Here are calculated formation energy, maximum atomic spin moment and lattice parameter a for 8 crystals of space group Im-3. The calculations were done with PBE+U in VASP 6.6.1.

```
crystal      formation energy (eV/atom)  max. spin moment of an atom (μB)  a (Å)
GdPt4Ge12                        -0.350                              6.92  8.724
EuOs4Bi12                         0.183                              6.76  9.844
EuAu4Sb12                        -0.114                              6.76  9.913
CaMn3Si4O12                      -2.722                              4.63  7.128
CaMn3Ge4O12                      -2.159                              4.63  7.455
CaMn3Sn4O12                      -2.163                              4.62  7.912
CaMn3Co4O12                      -1.737                              3.95  7.335
CaMn4Cu3O12                      -1.726                              3.70  7.399
```

Sorting by maximum atomic spin moment puts the crystals roughly, but not exactly, in order of rising lattice parameter a. One case against the trend: for CaMn3Si4O12 the maximum atomic spin moment is 4.63 μB and the lattice parameter a is 7.128 Å, for CaMn4Cu3O12 the maximum atomic spin moment is 3.70 μB and the lattice parameter a is 7.399 Å. The larger maximum atomic spin moment here comes with the smaller lattice parameter a. Mean maximum atomic spin moment: 4.31 μB for the 5 crystals that contain calcium, 6.81 μB for all others. Maximum atomic spin moment ranges from 3.70 μB for CaMn4Cu3O12 up to 6.92 μB for GdPt4Ge12.